**Band gaps of crystals that contain gallium**

For 7 crystals that contain gallium, we calculated the band gaps with PBE in Elk 10.4.9, and the results are collected in the table below. Structural relaxation had been carried out beforehand with LDA. The mean atomic mass is not a calculated quantity but follows directly from the chemical formula.

```
crystal     structure  band gap (eV)  mean atomic mass (u)
GaP       zinc blende            1.5                 50.35
GaAlP2           P3m1            1.5                 39.66
GaP          wurtzite            1.4                 50.35
Ga3As2P         I-4m2            1.1                 65.00
AlGaSbAs         P3m1            0.4                 73.35
GaInSbAs         P3m1            0.0                 95.31
GaBSbAs          P3m1            0.0                 69.30
```

Separating the 3 crystals that contain antimony from the rest gives mean band gaps of 0.1 eV and 1.4 eV, respectively. Across the table, mean atomic mass and band gap broadly move in opposite directions. Exceptions do occur. AlGaSbAs has a higher mean atomic mass than GaBSbAs (73.35 u against 69.30 u), yet its band gap is larger (0.4 eV against 0.0 eV).